Calculated values of volume per atom and density across crystals that contain cadmium

Below we give the volume per atom and density for 9 crystals that contain cadmium, as calculated with LDA in VASP. The mean atomic mass column reflects the composition only and is not a result of the calculations.

```
crystal   structure  mean atomic mass (u)  volume per atom (Å³)  density (g/cm³)
MgCd5         P-62m                  97.7                 19.88              8.2
CdSe      rock salt                  95.7                 21.69              7.3
MgCd3         Fm-3m                  90.4                 19.73              7.6
CdO       rock salt                  64.2                 12.46              8.6
CdO        wurtzite                  64.2                 15.69              6.8
LiCd          Fd-3m                  59.7                 17.04              5.8
CdSiP2        I-42d                  50.6                 20.47              4.1
CdSiN2        P-4m2                  42.1                 11.48              6.1
RbCdCO3F      P-6m2                  39.6                 13.80              4.8
```

CdO (rock salt) has the highest density in the table (8.6 g/cm³), and CdSiP2 has the lowest density (4.1 g/cm³). The mean atomic mass and the density follow a common trend: where the mean atomic mass is higher, the density is usually higher too.

One exception is CdSe: its mean atomic mass is higher than that of CdO (rock salt) (95.7 u against 64.2 u), yet its density is lower (7.3 g/cm³ against 8.6 g/cm³). A larger volume per atom explains why CdSe is less dense than CdO (rock salt) even with heavier atoms. Its 21.69 Å³ per atom exceeds the 12.46 Å³ of CdO (rock salt), and density depends on mean atomic mass divided by volume per atom.